Using VASP with DD-PBE0, band gaps were calculated for 6 crystals that contain sodium. The table gives the results. The crystal structures were relaxed beforehand with r2SCAN. Mean atomic mass follows from the chemical formula alone and is given for comparison.

| crystal | band gap (eV) | mean atomic mass (u) |
|---|---|---|
| Na4Ag5P3 (P-1) | 1.411 | 60.4 |
| Na3P (ReO3 type) | 1.330 | 25.0 |
| NaMg2AlTe4 (I-42m) | 3.366 | 76.1 |
| NaN3 (C2/m) | 7.406 | 16.3 |
| Na2Ag7P3 (C2/m) | 1.564 | 74.5 |
| Na7Ag2P3 (C2/m) | 1.476 | 39.1 |

At 7.406 eV, the band gap of NaN3 is the largest in the set, while Na3P sits at the bottom with 1.330 eV. The band gap and the mean atomic mass do not follow each other in any clear way here. Mean band gap: 1.484 eV for the 3 crystals that contain silver, 4.034 eV for all others.